The table below lists the density of states near the Fermi level and work function of 7 films with (101) faces, all calculated with PBE in VASP.

\begin{tabular}{lrrrr}
\hline
crystal & crystal structure & film & DOS within 0.2 eV of the Fermi level (states/eV per atom) & work function (eV) \\
\hline
Ca3Cu2Cl2O4(101) & I4/mmm & 3.8 Å & 0.32 & 5.236 \\
AlNiRu2(101) & – & 8 Å, Al at the surface & 1.23 & 4.729 \\
SrRh2Ge2(101) & I4/mmm & 3.9 Å & 0.77 & 4.428 \\
MoN(101) & – & 8 Å, Mo at the surface & 0.68 & 4.369 \\
TiV4Si3(101) & I4/mcm & 4.2 Å & 0.97 & 4.195 \\
VMo2N3(101) & – & 8 Å, V at the surface & 0.43 & 4.191 \\
Sc2Co(101) & I4/mcm & 8.4 Å & 1.21 & 3.409 \\
\hline
\end{tabular}

The density of states near the Fermi level and the work function show no clear relation to each other here. For density of states near the Fermi level, AlNiRu2(101) sits at the upper end of the table with 1.23 states/eV per atom and Ca3Cu2Cl2O4(101) at the lower end with 0.32 states/eV per atom.